### Computed change in volume per atom and distance to the site's neighbours of cadmium-doped crystals that contain antimony

This table holds calculated change in volume per atom and distance to the site's neighbours for 6 cadmium-doped crystals that contain antimony. The calculations used MACE-MPA-0 and were run in MACE 0.3.16.

```
crystal	crystal structure	defect	change in volume (%)	mean distance to neighbours (Å)
Pt2Bi3Sb	R-3	Cd-doped, cell of 24 atoms	0.30	2.94
AlGa3Sb4	P-43m	Cd-doped, cell of 32 atoms	1.26	2.83
GaSb	zinc blende	Cd-doped, cell of 54 atoms	0.69	2.81
Al2In3Sb4As	Cm	Cd-doped, cell of 30 atoms	-0.07	2.80
GaInSbP	R3m	Cd-doped, cell of 28 atoms	0.26	2.75
SrLiSbS3	P2_1/c	Cd-doped, cell of 24 atoms	-0.14	2.67
```

The distance to the site's neighbours is largest for Cd-doped Pt2Bi3Sb (2.94 Å) and smallest for Cd-doped SrLiSbS3 (2.67 Å). The distance to the site's neighbours and the change in volume per atom tend to move together in this set: crystals with a larger distance to the site's neighbours usually have a larger change in volume per atom. The tendency does not hold for Cd-doped Pt2Bi3Sb and Cd-doped AlGa3Sb4. With 2.94 Å against 2.83 Å, Cd-doped Pt2Bi3Sb has the larger distance to the site's neighbours, but its change in volume per atom, 0.30 %, is smaller than that of Cd-doped AlGa3Sb4, 1.26 %. Although Cd-doped GaSb and Cd-doped Al2In3Sb4As match closely in distance to the site's neighbours (2.81 Å against 2.80 Å), their change in volume per atom is clearly different (0.69 % against −0.07 %).